## Calculated band gap and ionisation energy of films that contain aluminium

The table below lists the band gap and ionisation energy of 14 films that contain aluminium, all of which were calculated with HSEsol in the unnamed plane-wave code. We took the crystal structures as relaxed earlier with PBE.

| crystal | crystal structure | film | band gap (eV) | ionisation energy (eV) |
|---|---|---|---|---|
| KAlF4(100) | – | 7 Å, F at the surface | 8.51 | 10.742 |
| KAlClF3(100) | – | 7 Å, Cl at the surface | 6.53 | 8.790 |
| KAlHF3(100) | – | 7 Å, H at the surface | 6.96 | 8.127 |
| KAlBrF3(100) | – | 7 Å, Br at the surface | 5.69 | 7.878 |
| AlInO3(11-20) | R3m | 6.6 Å | 3.00 | 7.569 |
| ZnAlInO4(11-20) | R3m | 6.6 Å | 3.18 | 7.277 |
| La2AlFeO6(11-20) | R-3 | 11.1 Å | 3.29 | 6.680 |
| Al9SbAs2N6(100) | – | 10 Å, Sb at the surface | 1.99 | 5.645 |
| ScAlIn2N4(010) | Cm | 3.4 Å | 2.64 | 5.628 |
| AlGa2In2As5(11-20) | R3m | 6.3 Å | 0.95 | 5.478 |
| AlInCu2O4(11-20) | P-3m1 | 7.8 Å | 1.48 | 5.342 |
| AlIn4Sb3As2(11-20) | R3m | 9.0 Å | 1.26 | 5.143 |
| Al2Ga2InSb5(11-20) | R3m | 8.9 Å | 1.24 | 5.085 |
| Sc3AlN4(010) | C2/m | 6.2 Å | 2.15 | 4.098 |

As the band gap becomes larger, the ionisation energy generally becomes higher as well, though a few crystals may depart from this pattern. Against this trend, Sc3AlN4(010) combines a larger band gap than AlGa2In2As5(11-20) (2.15 eV versus 0.95 eV) with an ionisation energy that is lower (4.098 eV versus 5.478 eV). The comparison of La2AlFeO6(11-20) with AlInO3(11-20) also runs against the trend, since La2AlFeO6(11-20) reaches a larger band gap (3.29 eV versus 3.00 eV) but its ionisation energy (6.680 eV) is lower than that of AlInO3(11-20) (7.569 eV). Of all the entries, KAlF4(100) shows the highest ionisation energy, namely 10.742 eV, and Sc3AlN4(010) the lowest, namely 4.098 eV.